Below are the density of states near the Fermi level and maximum atomic spin moment of 8 point defects in crystals that contain manganese. All values were calculated with PBE using FLEUR. For the geometry, we relied on structures relaxed earlier with PBEsol.

```
crystal     crystal structure                                           defect  DOS within 0.4 eV of the Fermi level (states/eV per atom)  max. spin moment of an atom (μB)
Mn3AlN                  Pm-3m                                            25% C                                                      0.738                               1.0
LaMn2Si2               I4/mmm  25% Sb, −1.5% biaxial strain in the (001) plane                                                      0.611                               1.8
MnNiP                   P-62m                                         16.7% Se                                                      0.676                               2.2
MnB2                   P6/mmm                     Mn vacancy, cell of 23 atoms                                                      0.307                               2.3
MnFeCo3Ni3               P4mm                                         16.7% Ir                                                      1.119                               2.7
BaMn2Sb2               I4/mmm                                           25% Mo                                                      0.684                               3.5
Nb4MnC2S4                P2/m                                           25% Br                                                      0.374                               3.7
MnS                 rock salt                                           25% Cr                                                      0.629                               3.9
```

Put side by side, the density of states near the Fermi level and maximum atomic spin moment values show no clear pattern. At the top end of the density of states near the Fermi level column is MnFeCo3Ni3 with 16.7% Ir (1.119 states/eV per atom), and at the bottom end is the Mn vacancy in MnB2 (0.307 states/eV per atom). MnNiP with 16.7% Se and BaMn2Sb2 with 25% Mo have almost the same density of states near the Fermi level (0.676 states/eV per atom and 0.684 states/eV per atom), but their maximum atomic spin moment differs clearly, 2.2 μB against 3.5 μB.